### A look at mean nearest-neighbour distance, density of states near the Fermi level and surface energy across films that contain vanadium

Here are 9 films that contain vanadium, and for each one we've got the mean nearest-neighbour distance, density of states near the Fermi level and surface energy, computed with LDA using Quantum ESPRESSO 7.5.

| crystal | crystal structure | film | mean nearest-neighbour distance (Å) | DOS within 0.2 eV of the Fermi level (states/eV per atom) | surface energy (J/m²) |
|---|---|---|---|---|---|
| TiVCo2Si2(010) | P2_1/m | 5.4 Å | 2.2782 | 1.23 | 3.19 |
| VSi2(001) | Fddd | 6.2 Å | 2.4524 | 1.06 | 2.43 |
| VAlFeCo(110) | F-43m | 4.0 Å | 2.2422 | 0.91 | 2.64 |
| TiVSi4(010) | Amm2 | 5.1 Å | 2.4433 | 0.74 | 2.27 |
| Ta2VC3(001) | Immm | 4.6 Å | 2.1031 | 0.71 | 4.13 |
| YVAs4(100) | Pmn2_1 | 7.1 Å | 2.5110 | 0.56 | 1.04 |
| TiVCN(11-20) | R3m | 7.3 Å | 1.9452 | 0.55 | 3.40 |
| Sc2VN3(10-10) | P-3m1 | 7.9 Å | 2.0105 | 0.44 | 2.87 |
| Ta5VC6(100) | C2/m | 19.8 Å | 2.1321 | 0.31 | 1.72 |

Surface energy and mean nearest-neighbour distance mostly pull in opposite directions in this table. It doesn't hold for TiVCo2Si2(010) compared with Ta5VC6(100). Its surface energy is higher (3.19 J/m² against 1.72 J/m²), yet its mean nearest-neighbour distance, at 2.2782 Å, is larger than that of Ta5VC6(100), at 2.1321 Å. Of all the crystals listed, Ta2VC3(001) comes out with the highest surface energy, 4.13 J/m², while YVAs4(100) has the lowest, 1.04 J/m².